# Calculated gap between filled and empty levels, substitution energy and change in volume per atom for point defects in crystals that contain indium

I ran PBEsol calculations in the unnamed code on 6 point defects in crystals that contain indium, and the table below collects their gap between filled and empty levels, substitution energy and change in volume per atom.

| crystal | crystal structure | defect | gap between filled and empty levels (eV) | substitution energy (eV) | change in volume (%) |
|---|---|---|---|---|---|
| InSb | zinc blende | Gd-doped, cell of 32 atoms | 0.00 | −0.410 | 1.4 |
| InCuTe2 | I-42d | Al-doped, cell of 32 atoms | 0.16 | −0.227 | −1.2 |
| Mg2InAgTe4 | I-42m | Ga-doped, cell of 32 atoms | 1.11 | 0.057 | −1.2 |
| AlGaIn2As2P2 | Cm | Zn-doped, cell of 32 atoms | 0.00 | 0.300 | −1.8 |
| YSc2InN4 | I-4m2 | Ge-doped, −0.75% biaxial strain in the (001) plane, cell of 40 atoms | 0.00 | 0.926 | −0.1 |
| MgInAg2F7 | Imma | Tl-doped, cell of 44 atoms | 0.86 | 2.846 | 0.8 |

There is no evident trend connecting the substitution energy with the gap between filled and empty levels in these data.

The defects are neutral, and their energies are for atoms exchanged with the pure elements.